## Electron affinity and energy above the bulk in a set of sheets that contain chlorine

Below are the electron affinity and energy above the bulk of 16 sheets that contain chlorine. We calculated them with PBE+D3(BJ), using VASP 6.6.1.

```
crystal               form  electron affinity (eV)  energy above the bulk (J/m²)
BeCl2             2 layers                   1.699                          0.23
Bi4BrCl3O4        2 layers                   4.785                          0.40
CuCl          single layer                   3.223                          0.25
Zr2TiSnN4Cl4  single layer                   5.208                          0.24
LuYCl6        single layer                   3.203                          0.16
AlClO             2 layers                   2.000                          0.24
Ga2Te2ICl         2 layers                   4.064                          0.24
CdCl2             3 layers                   4.312                          0.20
ZnCd2Cl6      single layer                   3.857                          0.19
Cd3HgBr3Cl5   single layer                   4.686                          0.19
AlAgCl4           2 layers                   3.377                          0.22
HfTiN2Cl2     single layer                   5.212                          0.27
TiRhCl6           2 layers                   5.257                          0.24
TiCdCl6       single layer                   5.763                          0.18
Re3Se4Cl      single layer                   5.154                          0.44
LiBiBr2Cl2        5 layers                   4.159                          0.25
```

TiCdCl6 has the largest electron affinity in the table, at 5.763 eV. BeCl2 has the smallest electron affinity, at 1.699 eV. Do not look for a pattern between energy above the bulk and electron affinity here. The table shows none. Split the table in two. The 4 crystals that contain titanium have a mean electron affinity of 5.360 eV. The others have a mean of 3.710 eV.